**Calculated surface energy, ionisation energy, electron affinity and band gap for films that contain nitrogen**

For this comparison I took 12 films that contain nitrogen and calculated their surface energy, ionisation energy, electron affinity and band gap with PBEsol, using Quantum ESPRESSO.

| crystal | crystal structure | film | surface energy (J/m²) | ionisation energy (eV) | electron affinity (eV) | band gap (eV) |
|---|---|---|---|---|---|---|
| CsLaCdN2(100) | Cmc2_1 | 7.4 Å | 0.719 | 2.6 | 2.262 | 0.30 |
| Sc2AlN3(100) | C2/m | 13.8 Å | 3.102 | 4.1 | 3.550 | 0.57 |
| AlB2N3(11-20) | P3m1 | 4.1 Å | 1.900 | 5.1 | 4.299 | 0.82 |
| ZnCdNCl(11-20) | R3m | 6.9 Å | 0.363 | 5.1 | 3.974 | 1.15 |
| Ga3AsN2(100) | Imm2 | 6.9 Å | 0.847 | 5.3 | 3.974 | 1.30 |
| Ga5P4N(100) | Imm2 | 7.4 Å | 0.806 | 5.5 | 4.077 | 1.44 |
| ZnGeN2(010) | P2_1/c | 15.9 Å | 1.413 | 5.9 | 4.345 | 1.53 |
| In3AsPN(11-20) | P3m1 | 4.0 Å | 0.391 | 5.4 | 3.839 | 1.55 |
| GaN(110) | zinc blende | 15.9 Å | 1.943 | 5.8 | 4.259 | 1.56 |
| ScAl3N4(11-20) | P3m1 | 4.8 Å | 2.000 | 4.8 | 2.883 | 1.94 |
| Sc2Al3InN6(10-10) | P31m | 9.8 Å | 1.496 | 4.4 | 2.278 | 2.10 |
| AlGaB2N4(11-20) | P3m1 | 7.2 Å | 0.930 | 5.1 | 2.949 | 2.19 |

The electron affinities range from 2.262 eV for CsLaCdN2(100) up to 4.345 eV for ZnGeN2(010). The ionisation energy and the electron affinity largely move in step: the higher the one, the larger the other, as a rule. The tendency does not hold for In3AsPN(11-20) compared with AlB2N3(11-20). Although the ionisation energy of In3AsPN(11-20) is higher (5.4 eV against 5.1 eV), its electron affinity, 3.839 eV, is smaller than the 4.299 eV of AlB2N3(11-20). Likewise, ScAl3N4(11-20) has a higher ionisation energy than Sc2AlN3(100) (4.8 eV and 4.1 eV), while the electron affinity of ScAl3N4(11-20), 2.883 eV, is smaller than the 3.550 eV of Sc2AlN3(100). If I separate the 3 crystals that contain scandium from the others, their mean electron affinity comes to 2.904 eV, compared with 3.775 eV.